Calculated volume per atom and density of crystals of space group I-4m2 that contain oxygen

This table gives calculated values of the volume per atom and density for 6 crystals of space group I-4m2 that contain oxygen. The calculations used PBEsol+U as implemented in Quantum ESPRESSO 7.5. The mean atomic mass follows from the formula alone and does not come from the calculations.

| crystal | volume per atom (Å³) | mean atomic mass (u) | density (g/cm³) |
|---|---|---|---|
| LaTaGe2O8 | 12.62 | 49 | 6.504 |
| HfTiO4 | 12.69 | 48 | 6.331 |
| LaTaSi2O8 | 11.75 | 42 | 5.936 |
| LaTi2TaO8 | 13.08 | 45 | 5.749 |
| ZrTiO4 | 12.83 | 34 | 4.381 |
| TiSiO4 | 10.14 | 23 | 3.820 |

The density ranges from 3.820 g/cm³ for TiSiO4 to 6.504 g/cm³ for LaTaGe2O8. As a rule, the crystals with the higher density are also those whose mean atomic mass is higher. The trend does not hold everywhere. Compared with LaTi2TaO8, LaTaSi2O8 has a higher density (5.936 g/cm³ against 5.749 g/cm³), but its mean atomic mass is lower (42 u against 45 u). LaTi2TaO8 is less dense than LaTaSi2O8 even though its atoms are heavier. The reason is the volume per atom, which is 13.08 Å³ for LaTi2TaO8 and 11.75 Å³ for LaTaSi2O8. Since density is mean atomic mass divided by this volume, the larger volume outweighs the heavier atoms. The 3 crystals that contain lanthanum have a mean density of 6.063 g/cm³, compared with 4.844 g/cm³ for the others.